# Calculated density and volume per atom of elemental crystals

The table below holds 14 elemental crystals. Its columns give the density and volume per atom. The values come from calculations with rev-vdW-DF2 in VASP.

| crystal | structure | density (g/cm³) | volume per atom (Å³) |
|---|---|---|---|
| Rb | I4/mmm | 1.7 | 85.7 |
| Te | P3_121 | 6.3 | 33.5 |
| Te | R-3m | 6.5 | 32.4 |
| Sb | R-3m | 6.5 | 31.1 |
| Tl | bcc | 11.3 | 29.9 |
| Lu | bcc | 10.2 | 28.4 |
| Se | P3_121 | 5.2 | 25.3 |
| Ge | diamond | 5.1 | 23.5 |
| Mg | hcp | 1.8 | 22.7 |
| As | Pm-3m | 6.2 | 20.2 |
| Au | fcc | 18.7 | 17.5 |
| W | fcc | 18.8 | 16.3 |
| Mo | bcc | 10.2 | 15.6 |
| Be | P4/mmm | 1.4 | 11.0 |

The volume per atom and the density show no clear relation in this table. One rule links the quantities. Density equals mean atomic mass over volume per atom. In u and Å³, a factor of 1.6605 converts the result to g/cm³. Of all crystals in the table, Rb has the largest volume per atom, at 85.7 Å³. The smallest volume per atom belongs to Be, at 11.0 Å³.